Worked example: bulk modulus and Poisson's ratio of crystals of space group P4/mmm

We start with a table of 10 crystals of space group P4/mmm. Its columns show the bulk modulus and Poisson's ratio, each calculated with UPET at the PET-OMAD-S level.

| crystal | bulk modulus (GPa) | Poisson's ratio |
|---|---|---|
| RbKH2 | 14.3 | 0.220 |
| SrLa | 18.2 | 0.318 |
| CsSnI2Cl | 18.6 | 0.302 |
| Sc2SbAs | 75.7 | 0.265 |
| Sc5GaAs6 | 83.7 | 0.283 |
| Al2Ir | 149.6 | 0.283 |
| NbCu | 164.5 | 0.353 |
| TaAlRu2 | 232.5 | 0.271 |
| TiAgIr2 | 242.4 | 0.286 |
| PdIr | 276.4 | 0.301 |

The bulk modulus ranges from 14.3 GPa for RbKH2 up to 276.4 GPa for PdIr. Knowing the bulk modulus of a crystal in this table tells us little about its Poisson's ratio. Splitting the table in two is useful here: the 3 crystals that contain iridium average 222.8 GPa in bulk modulus, and the others average 86.8 GPa.